Results for crystals that contain barium: minimum direct gap and minimum optical phonon frequency

The minimum direct gap and minimum optical phonon frequency shown here for 10 crystals that contain barium come from PBEsol calculations run in VASP.

| crystal | structure | minimum direct gap (eV) | min. optical phonon at Γ (cm⁻¹) |
|---|---|---|---|
| BaTaSbO6 | F-43m | 2.585 | 127.29 |
| Ba2OsH6 | Fm-3m | 2.162 | 100.23 |
| BaTlSiH | P3m1 | 0.180 | 82.58 |
| BaNaP | P-62m | 0.802 | 66.71 |
| Ba2LaTaO6 | C2/m | 3.762 | 65.34 |
| Ba3Lu2O6 | I4/mmm | 2.537 | 47.82 |
| BaO | P4_2/mnm | 1.845 | 29.36 |
| BaSrTi2O6 | Imm2 | 1.961 | −43.08 |
| Ba2LaNbO6 | Fm-3m | 3.097 | −155.46 |
| BaZnFeH6 | F-43m | 1.475 | −241.46 |

The highest minimum optical phonon frequency in the table belongs to BaTaSbO6, at 127.29 cm⁻¹, and the lowest minimum optical phonon frequency belongs to BaZnFeH6, at −241.46 cm⁻¹. The minimum optical phonon frequency doesn't follow the minimum direct gap in any obvious pattern across this table.

Imaginary phonon frequencies are written as negative values below. Their presence means this form of the structure isn't stable. Keep in mind that these results say nothing about whether each crystal can be made. Some are known only from calculations.